For 12 crystals of space group Amm2, band gap and effective electron mass were computed with PBE, using Quantum ESPRESSO, and are collected below. Relaxation of the structures was done separately, with PBEsol, ahead of these runs. The mean atomic mass is not a calculated result but follows directly from the formula.

```
crystal	band gap (eV)	mean atomic mass (u)	electron mass (mₑ)
CsPbBr3	1.754	116	0.23
Ag5PS4I2	1.043	79	0.20
Ba2HfTiO6	2.812	60	3.02
SrZr2PbO6	3.607	57	0.93
Ba2ZrTiO6	2.827	51	0.69
BaSrZr2O6	3.324	50	0.53
BaTiO3	2.187	47	0.74
Zn3CdO4	0.380	47	0.11
K2TaNbO6	2.054	45	0.47
MgZn2CdO4	0.767	41	0.19
Mg2ZnCdO4	1.556	36	0.27
Mg3CdO4	1.808	31	0.32
```

The largest effective electron mass in the table belongs to Ba2HfTiO6 (3.02 mₑ), the smallest effective electron mass to Zn3CdO4 (0.11 mₑ). Sorting by effective electron mass roughly sorts by band gap as well, with a larger effective electron mass usually meaning a larger band gap. An exception is Ba2HfTiO6 against BaSrZr2O6. Its effective electron mass is larger (3.02 mₑ against 0.53 mₑ), yet its band gap is smaller (2.812 eV against 3.324 eV). Averaged over the 3 crystals that contain titanium, the effective electron mass is 1.48 mₑ. The remaining crystals average 0.36 mₑ.

These calculations do not show whether all of these crystals can be made. Some exist only on paper.